All values in this table were calculated with PW91, using SIESTA. It covers the density of states near the Fermi level and minimum optical phonon frequency of 8 crystals that contain nickel.

| crystal | DOS within 0.2 eV of the Fermi level (states/eV per atom) | min. optical phonon at Γ (cm⁻¹) |
|---|---|---|
| Ni3Pd (Cmmm) | 1.67 | 67 |
| FeCoNiPt (Pmmm) | 0.74 | 117 |
| Ni3AuSn4 (P2/m) | 0.55 | 50 |
| Li2InNi (F-43m) | 0.48 | 155 |
| Al2NiRh (P4/mmm) | 0.44 | 148 |
| Al2NiRu (P4/mmm) | 0.36 | 163 |
| Al2Ni (I4/mmm) | 0.25 | 201 |
| Al2NiCu (P4/mmm) | 0.22 | 134 |

- As a rule, where the density of states near the Fermi level was higher, the minimum optical phonon frequency was lower.
- Li2InNi and Al2NiCu went against this trend. Li2InNi had the higher density of states near the Fermi level of the two (0.48 states/eV per atom against 0.22 states/eV per atom), yet its minimum optical phonon frequency was higher: 155 cm⁻¹ against 134 cm⁻¹.
- Of all entries, Al2Ni had the highest minimum optical phonon frequency (201 cm⁻¹) and Ni3AuSn4 the lowest (50 cm⁻¹).
- A mean minimum optical phonon frequency of 162 cm⁻¹ was found for the 4 crystals that contain aluminium, compared with 97 cm⁻¹ for the remainder.